Each row gives one of 18 crystals of space group Pnnm. The columns hold the shear modulus, minimum optical phonon frequency and volume per atom, as calculated with PET-OMat-S in UPET 0.3.1.

\begin{tabular}{lrrr}
\hline
crystal & shear modulus (GPa) & min. optical phonon at Γ (cm⁻¹) & volume per atom (Å³) \\
\hline
WMoN2 & 223 & -80 & 10.1 \\
Rh2B & 63 & 89 & 12.1 \\
Pt2B & 52 & 73 & 13.3 \\
MoP2O8 & 37 & 62 & 13.9 \\
FeHSe2 & 69 & 135 & 14.1 \\
WP2O8 & 42 & 62 & 14.1 \\
CoCuGe2 & 40 & 63 & 14.6 \\
NiCuGe2 & 28 & 54 & 14.9 \\
Ag2B & 16 & 38 & 15.7 \\
CuPtGe2 & 34 & 47 & 16.8 \\
Ag3Pt & 36 & 46 & 17.1 \\
CoNiSn2 & 44 & 61 & 17.3 \\
PtAs2 & 60 & 89 & 19.3 \\
CuPtSn2 & 35 & 45 & 20.0 \\
CuAuSn2 & 34 & 51 & 21.8 \\
NiPb2 & 18 & 36 & 24.1 \\
IrTe2 & 34 & 63 & 24.7 \\
CrGeTe2 & 20 & -28 & 25.9 \\
\hline
\end{tabular}

A higher shear modulus usually goes with a smaller volume per atom here. This is a tendency, not a strict rule. Compare PtAs2 with MoP2O8. The shear modulus of PtAs2 is higher, at 60 GPa versus 37 GPa. Its volume per atom, at 19.3 Å³ versus 13.9 Å³, is larger all the same. The highest shear modulus here is 223 GPa, for WMoN2. The lowest is 16 GPa, for Ag2B.

Any phonon frequency below zero in the table is an imaginary frequency. Such a frequency shows that the structure is not stable as given.